The values in the table are the effective electron mass and maximum atomic spin moment of 10 crystals that contain manganese, each calculated with LDA in CP2K 2026.2.

| crystal | structure | electron mass (mₑ) | max. spin moment of an atom (μB) |
|---|---|---|---|
| MnCdTeSe | R3m | 0.69 | 4.7 |
| Mn2BiSbSe4I2 | Cm | 0.35 | 4.6 |
| Na2MnF4 | I4/mmm | 0.56 | 4.7 |
| MgMnSeS | Pmm2 | 1.34 | 4.7 |
| RbMnF3 | cubic perovskite | 0.45 | 4.7 |
| MgMn3S4 | P-4m2 | 1.49 | 4.2 |
| MgMnTeSe | Pmm2 | 0.51 | 4.5 |
| ZrMn2SnO6 | R3 | 0.40 | 4.6 |
| MgMnS2 | R3m | 2.33 | 4.7 |
| MgMn3Se4 | P-4m2 | 1.64 | 4.4 |

No clear link between the maximum atomic spin moment and the effective electron mass emerged from these values. Averaged over the 3 crystals that contain sulfur, the effective electron mass came to 1.72 mₑ. For the others it was 0.66 mₑ. The effective electron mass ranged from 0.35 mₑ for Mn2BiSbSe4I2 to 2.33 mₑ for MgMnS2.